Calculated density of states near the Fermi level and work function of films that contain copper

For 10 films that contain copper, the density of states near the Fermi level and work function were calculated with LDA using VASP. The results are collected in the following table. All calculations were performed on structures that had been relaxed beforehand with PBE.

```
crystal          crystal structure                     film  DOS within 0.2 eV of the Fermi level (states/eV per atom)  work function (eV)
CuO(101)                  P4_2/mmc                   10.2 Å                                                       0.63                5.89
CuPt(110)                   P4/mmm                    5.9 Å                                                       1.06                5.64
CuSe(10-10)              NiAs type                    6.7 Å                                                       0.64                5.62
CuAuSb(100)                      –   8 Å, Au at the surface                                                       0.32                4.75
CuAuSn(001)                 I4/mmm                    6.5 Å                                                       0.33                4.72
NiCuAgSn(110)                F-43m                    8.9 Å                                                       0.45                4.68
CoCuSi2(010)                     –  12 Å, Cu at the surface                                                       0.51                4.28
CaCu2Si2(100)               I4/mmm                    4.1 Å                                                       0.59                4.00
BaNiCuAs2(100)               I-4m2                    6.3 Å                                                       0.84                3.86
LiCo2CuSi4(010)                  –  12 Å, Li at the surface                                                       0.43                2.74
```

No clear relation between the work function and the density of states near the Fermi level can be seen in this table. Although the work function is almost identical for CuPt(110) (5.64 eV) and CuSe(10-10) (5.62 eV), the density of states near the Fermi level is 1.06 states/eV per atom for the former and 0.64 states/eV per atom for the latter.